# Density of states near the Fermi level and mean nearest-neighbour distance of crystals of space group P3m1

Using CP2K 2026.2 with optB88-vdW, the density of states near the Fermi level and mean nearest-neighbour distance were calculated for 10 crystals of space group P3m1. The table below shows what came out. We should keep in mind that the mean atomic mass is not a calculated result. It is simply read off from the formula.

\begin{tabular}{lrrr}
\hline
crystal & DOS within 0.2 eV of the Fermi level (states/eV per atom) & mean atomic mass (u) & mean nearest-neighbour distance (Å) \\
\hline
TiTaMo & 1.2 & 108 & 2.73 \\
ZrTaN2 & 0.7 & 75 & 2.03 \\
AgAuPd2Sn & 0.4 & 127 & 2.73 \\
HfW2CN2 & 0.4 & 98 & 2.17 \\
NbSi3C4 & 0.4 & 28 & 1.92 \\
PtTeSe & 0.3 & 134 & 2.65 \\
Zr2HfCN2 & 0.3 & 67 & 2.30 \\
TiWTe2Se2 & 0.3 & 107 & 2.65 \\
MoSi3C4 & 0.3 & 29 & 1.91 \\
Ga2PN & 0.1 & 46 & 2.10 \\
\hline
\end{tabular}

In this table, a higher mean atomic mass mostly comes with a larger mean nearest-neighbour distance. We should read this as a tendency, since not every pair of crystals follows it. We can see an exception when we compare PtTeSe with TiTaMo. PtTeSe has the higher mean atomic mass (134 u against 108 u), and yet its mean nearest-neighbour distance of 2.65 Å is smaller than the 2.73 Å of TiTaMo. It is worth keeping in mind that these calculations do not show whether every crystal here can be made. Some are known only on paper.